The table lists the Young's modulus, maximum zone-centre phonon frequency without LO shift and elastic constant C13 of 14 crystals that contain copper, calculated with PET-OMat-S in UPET.

```
crystal       structure  Young's modulus (GPa)  max. phonon at Γ, no LO shift (cm⁻¹)  C13 (GPa)
Ti2Al9Ni2Cu2       P3m1                  138.4                                 381.3         67
In3NiCu            P3m1                   83.2                                 200.1         47
CoCu4AgSn2          R3m                   46.2                                 195.8         76
BeCuS2            P-4m2                   80.8                                 543.8         71
Cu2HgSiSe4          I-4                   58.6                                 355.4         49
Co7Cu3             P3m1                  195.3                                 294.7         90
InCuPd2          I4/mmm                  124.6                                 193.5        120
Cu8Ru            I4/mmm                  133.7                                 221.8        142
NaLi2ZrCuSe4      P-42m                   20.9                                 361.6         15
Cu5Pt2             R-3m                  171.2                                 247.5        111
TaCu2Ru          P4/mmm                  184.6                                 228.0        148
K4CuAs2            R-3m                   19.6                                 308.4          7
Li4In2CoCu          R3m                   61.7                                 390.5         25
Fe2Co3Cu3         P-4m2                  181.8                                 269.6        139
```

The elastic constant C13 ranged from 7 GPa for K4CuAs2 to 148 GPa for TaCu2Ru. Crystals with a higher Young's modulus generally had a higher elastic constant C13, although the trend was not strict. An exception was In3NiCu, whose Young's modulus of 83.2 GPa exceeded the 46.2 GPa of CoCu4AgSn2, while its elastic constant C13 of 47 GPa was lower than the 76 GPa of CoCu4AgSn2.

Not all of the crystals considered here are known to be accessible in practice, since some exist only on paper, and calculations of this kind do not settle the question.